### Table of maximum zone-centre phonon frequency without LO shift, minimum optical phonon frequency and mean nearest-neighbour distance for crystals of three elements

Here we look at 11 crystals of three elements. Their maximum zone-centre phonon frequency without LO shift, minimum optical phonon frequency and mean nearest-neighbour distance were calculated with rigid-ion Morse in LAMMPS 22 Jul 2025 and are given in the table.

```json
[
  {"crystal": "CaMgO2", "structure": "R-3m", "max. phonon at Γ, no LO shift (cm⁻¹)": 622.12, "min. optical phonon at Γ (cm⁻¹)": 194.0, "mean nearest-neighbour distance (Å)": 2.226},
  {"crystal": "Al2CoO4", "structure": "spinel", "max. phonon at Γ, no LO shift (cm⁻¹)": 934.57, "min. optical phonon at Γ (cm⁻¹)": 192.9, "mean nearest-neighbour distance (Å)": 1.916},
  {"crystal": "ZrGeO4", "structure": "P-42_1m", "max. phonon at Γ, no LO shift (cm⁻¹)": 990.16, "min. optical phonon at Γ (cm⁻¹)": 185.7, "mean nearest-neighbour distance (Å)": 1.940},
  {"crystal": "MgGeO3", "structure": "Pnma", "max. phonon at Γ, no LO shift (cm⁻¹)": 914.17, "min. optical phonon at Γ (cm⁻¹)": 129.7, "mean nearest-neighbour distance (Å)": 1.921},
  {"crystal": "BaCaO2", "structure": "P-6m2", "max. phonon at Γ, no LO shift (cm⁻¹)": 555.68, "min. optical phonon at Γ (cm⁻¹)": 128.8, "mean nearest-neighbour distance (Å)": 2.527},
  {"crystal": "MgCoO2", "structure": "Pmn2_1", "max. phonon at Γ, no LO shift (cm⁻¹)": 615.38, "min. optical phonon at Γ (cm⁻¹)": 106.2, "mean nearest-neighbour distance (Å)": 1.963},
  {"crystal": "Sr2MnO3", "structure": "C2/c", "max. phonon at Γ, no LO shift (cm⁻¹)": 658.60, "min. optical phonon at Γ (cm⁻¹)": 36.4, "mean nearest-neighbour distance (Å)": 2.182},
  {"crystal": "Sc2Sn2O7", "structure": "C2/m", "max. phonon at Γ, no LO shift (cm⁻¹)": 983.34, "min. optical phonon at Γ (cm⁻¹)": 35.3, "mean nearest-neighbour distance (Å)": 1.953},
  {"crystal": "TiSiO4", "structure": "Cc", "max. phonon at Γ, no LO shift (cm⁻¹)": 1018.54, "min. optical phonon at Γ (cm⁻¹)": 33.7, "mean nearest-neighbour distance (Å)": 1.663},
  {"crystal": "CaZnO2", "structure": "Pmmn", "max. phonon at Γ, no LO shift (cm⁻¹)": 616.98, "min. optical phonon at Γ (cm⁻¹)": -142.9, "mean nearest-neighbour distance (Å)": 2.144},
  {"crystal": "SrZnO2", "structure": "P4/mmm", "max. phonon at Γ, no LO shift (cm⁻¹)": 582.82, "min. optical phonon at Γ (cm⁻¹)": -234.0, "mean nearest-neighbour distance (Å)": 2.406}
]
```

On the whole, the maximum zone-centre phonon frequency without LO shift goes down as the mean nearest-neighbour distance goes up: where the mean nearest-neighbour distance is larger, the maximum zone-centre phonon frequency without LO shift tends to be lower. Not every pair fits. CaMgO2 has a mean nearest-neighbour distance of 2.226 Å and MgCoO2 one of 1.963 Å, so the mean nearest-neighbour distance of CaMgO2 is larger, but the maximum zone-centre phonon frequency without LO shift of CaMgO2 is higher: 622.12 cm⁻¹, compared with 615.38 cm⁻¹ for MgCoO2. ZrGeO4 (1.940 Å) and MgCoO2 (1.963 Å) match closely in mean nearest-neighbour distance. In maximum zone-centre phonon frequency without LO shift they are clearly apart, with 990.16 cm⁻¹ and 615.38 cm⁻¹. The mean nearest-neighbour distance spans from 1.663 Å for TiSiO4 to 2.527 Å for BaCaO2. Imaginary phonon frequencies are listed in the table as negative numbers. Where one appears, the structure is not stable in this form.